This table gathers the minimum optical phonon frequency, Fermi velocity and lattice parameter a of 12 crystals with the half-Heusler structure that contain antimony, all computed at the PBE level with VASP.

\begin{tabular}{lrrr}
\hline
crystal & min. optical phonon at Γ (cm⁻¹) & mean Fermi velocity (×10⁵ m/s) & a (Å) \\
\hline
MnCoSb & 187.2 & 3.293 & 5.8187 \\
MnNiSb & 174.2 & 7.873 & 5.9090 \\
TiFeSb & 207.9 & 2.062 & 5.9590 \\
NbCoSb & 187.2 & 2.071 & 5.9687 \\
MnCuSb & 144.5 & 5.546 & 6.0880 \\
CuPtSb & 127.0 & 8.294 & 6.1506 \\
MnPdSb & 147.5 & 7.462 & 6.2177 \\
MnPtSb & 157.3 & 7.041 & 6.2287 \\
LiMgSb & 127.1 & 5.876 & 6.3798 \\
MnAuSb & 118.1 & 4.462 & 6.4454 \\
HfCuSb & 83.3 & 2.599 & 6.4461 \\
HfZnSb & 81.5 & 3.156 & 6.6671 \\
\hline
\end{tabular}

As a rule, though not without exceptions, the lattice parameter a falls as the minimum optical phonon frequency rises. One departure from the rule concerns MnPtSb and MnCuSb. Although MnPtSb has the higher minimum optical phonon frequency (157.3 cm⁻¹, compared with 144.5 cm⁻¹), its lattice parameter a of 6.2287 Å is larger than the 6.0880 Å of MnCuSb.